The formation energy, maximum atomic spin moment and volume per atom given here for 13 crystals that contain barium are results of PBE+U calculations run in VASP. The mean atomic mass is given by the composition and needs no calculation.

| crystal | structure | formation energy (eV/atom) | mean atomic mass (u) | max. spin moment of an atom (μB) | volume per atom (Å³) |
|---|---|---|---|---|---|
| CsBaMnO3 | Cmce | -2.198 | 62 | 3.83 | 20.04 |
| Ba4CrO6 | R-3c | -2.743 | 63 | 2.19 | 17.57 |
| Ba4Cr2O7 | Cmce | -2.717 | 59 | 2.89 | 16.84 |
| Ba3GdRhO6 | R-3c | -2.860 | 70 | 6.84 | 16.56 |
| Ba3VAgO6 | R-3c | -2.546 | 61 | 0.00 | 16.25 |
| Ba3MnGaO6 | R-3c | -2.587 | 58 | 4.21 | 15.54 |
| Ba2Mn3F10 | C2/m | -3.446 | 42 | 4.67 | 15.27 |
| Ba5Cr3Fe2O14 | Cm | -2.493 | 49 | 4.15 | 14.65 |
| Ba2CrCu2O5 | Immm | -1.925 | 53 | 3.44 | 14.51 |
| Ba2LaCo3O7 | P1 | -2.335 | 54 | 2.56 | 14.29 |
| BaCo2As2O8 | R-3 | -1.982 | 41 | 2.73 | 13.70 |
| Ba2MnSO6 | Fm-3m | -2.259 | 46 | 4.59 | 12.58 |
| BaSr2Mn6O12 | P3 | -2.282 | 40 | 4.01 | 12.24 |

CsBaMnO3 has the largest volume per atom in the set, 20.04 Å³, while BaSr2Mn6O12 has the smallest volume per atom, 12.24 Å³. Most crystals with a larger volume per atom also show a higher mean atomic mass. Compared with Ba2LaCo3O7, Ba2Mn3F10 goes against the tendency. Its volume per atom is larger (15.27 Å³ against 14.29 Å³), but its mean atomic mass is lower (42 u against 54 u). With a volume per atom of 15.54 Å³, Ba3MnGaO6 is close to Ba2Mn3F10 at 15.27 Å³. The mean atomic mass of Ba3MnGaO6, 58 u, differs clearly from the 42 u of Ba2Mn3F10.